Calculated values (PBEsol, PySCF) of the effective hole mass and minimum direct gap for 6 crystals of two elements follow. All calculations use structures relaxed earlier with r2SCAN.

| crystal | structure | hole mass (mₑ) | minimum direct gap (eV) |
|---|---|---|---|
| SiSn | zinc blende | 0.097 | 0.797 |
| PbTe | P6_3/mmc | 0.152 | 0.836 |
| AgCl | rock salt | 0.668 | 2.808 |
| GeC | P6_3mc | 0.473 | 3.422 |
| PbCl2 | Pnma | 1.954 | 3.790 |
| Li2O | antifluorite | 1.300 | 5.353 |

Of all entries, PbCl2 has the largest effective hole mass, at 1.954 mₑ, and SiSn the smallest, at 0.097 mₑ. As a rule, a larger minimum direct gap goes with a larger effective hole mass, though not in every case. Compare GeC with AgCl: minimum direct gap 3.422 eV against 2.808 eV, effective hole mass 0.473 mₑ against 0.668 mₑ. The minimum direct gap of GeC is larger, yet its effective hole mass is smaller.